## Calculated density and volume per atom of crystals of two elements

Below are the density and volume per atom of 10 crystals of two elements, obtained from mBEEF calculations in VASP. Unlike the other columns, the mean atomic mass comes from the formula, not from the calculations.

| crystal | structure | density (g/cm³) | mean atomic mass (u) | volume per atom (Å³) |
|---|---|---|---|---|
| BeO | P4_2/mnm | 2.915 | 13 | 7.1 |
| NbAl3 | I4/mmm | 4.636 | 43 | 15.6 |
| NbN | WC type | 8.301 | 53 | 10.7 |
| SrO | NiAs type | 4.980 | 52 | 17.3 |
| BP | zinc blende | 3.013 | 21 | 11.5 |
| AuGe4 | Ccce | 8.807 | 97 | 18.4 |
| HgSe | wurtzite | 7.831 | 140 | 29.6 |
| Y2O3 | P-3m1 | 5.490 | 45 | 13.7 |
| Al2Ni | P2_1/m | 4.710 | 38 | 13.2 |
| BP | wurtzite | 3.013 | 21 | 11.5 |

The volume per atom ranges from 7.1 Å³ for BeO to 29.6 Å³ for HgSe. Ordered by volume per atom, the crystals fall roughly into the same order of mean atomic mass. The trend does not hold for NbAl3 relative to NbN. The volume per atom is larger for NbAl3 (15.6 Å³) than for NbN (10.7 Å³), while the mean atomic mass is lower for NbAl3 (43 u) than for NbN (53 u).